Computed maximum atomic spin moment and maximum gap near the Fermi level of point defects in crystals that contain magnesium

We calculated maximum atomic spin moment and maximum gap near the Fermi level for 10 point defects in crystals that contain magnesium. The runs used PBE in CP2K. Results are in the table. The input structures had already been relaxed using r2SCAN.

```
crystal     crystal structure                                                    defect  max. spin moment of an atom (μB)  max. gap near the Fermi level (eV)
MgGeCS                   Pmm2                              Ge vacancy, cell of 31 atoms                               1.5                                0.21
CaMgF4                 I4_1md                                Au-doped, cell of 24 atoms                               0.7                                2.25
Mg2SiSnO6                  R3                                Ga-doped, cell of 40 atoms                               0.1                                3.79
MgCr2O4              I4_1/amd                               O vacancy, cell of 27 atoms                               3.2                                1.20
MgO                 rock salt                              Mg vacancy, cell of 53 atoms                               0.2                                4.63
Mg6ZnO7                  C2/m                                Sb-doped, cell of 42 atoms                               0.5                                1.91
Na2MgC2O6                 R-3                                Cl-doped, cell of 44 atoms                               0.6                                1.75
Mg2Al3GaO8               R-3m                              Al vacancy, cell of 27 atoms                               0.6                                3.59
CaMg3H8                  Immm  H vacancy (next to 1 Ca, 1 H and 2 Mg), cell of 23 atoms                               0.4                                2.03
Mg2SiGeN4                  Pc                                 C-doped, cell of 32 atoms                               0.8                                2.25
```

In most cases, a larger maximum atomic spin moment goes with a smaller maximum gap near the Fermi level. The trend fails for Au-doped CaMgF4 and Sb-doped Mg6ZnO7. Of the two, Au-doped CaMgF4 has the larger maximum atomic spin moment, at 0.7 μB against 0.5 μB. Yet its maximum gap near the Fermi level of 2.25 eV is larger than the 1.91 eV of Sb-doped Mg6ZnO7.